# Table of maximum atomic spin moments for crystals that contain ruthenium

For 7 crystals that contain ruthenium, we worked out the maximum atomic spin moments. The method was revTPSS, and the program was VASP. The table shows the values. The structures used here come from an earlier relaxation with PBE. We did not calculate the mean atomic mass. It comes directly from the formula of each crystal.

<table>
<tr><th>crystal</th><th>structure</th><th>mean atomic mass (u)</th><th>max. spin moment of an atom (μB)</th></tr>
<tr><td>Ti2IrRuO8</td><td>Cmm2</td><td>43</td><td>0.810</td></tr>
<tr><td>Ba2RuPbO6</td><td>C2/m</td><td>68</td><td>1.327</td></tr>
<tr><td>Sr2ZrRuO6</td><td>Pmna</td><td>46</td><td>1.404</td></tr>
<tr><td>Ba2RuSnO6</td><td>C2/m</td><td>59</td><td>1.436</td></tr>
<tr><td>Ba2ZrRuO6</td><td>C2/m</td><td>56</td><td>1.444</td></tr>
<tr><td>Co5Ru3</td><td>Pmm2</td><td>75</td><td>1.686</td></tr>
<tr><td>Fe4PdRu</td><td>Cmmm</td><td>72</td><td>2.758</td></tr>
</table>

There is a trend in the table. Crystals with a higher mean atomic mass tend to have a larger maximum atomic spin moment. Ba2RuPbO6 does not fit the trend when compared with Ba2ZrRuO6. It has the higher mean atomic mass of the two (68 u and 56 u). However, its maximum atomic spin moment is smaller (1.327 μB and 1.444 μB). In the table, the maximum atomic spin moment ranges from 0.810 μB for Ti2IrRuO8 to 2.758 μB for Fe4PdRu. So Fe4PdRu has the largest maximum atomic spin moment and Ti2IrRuO8 the smallest maximum atomic spin moment.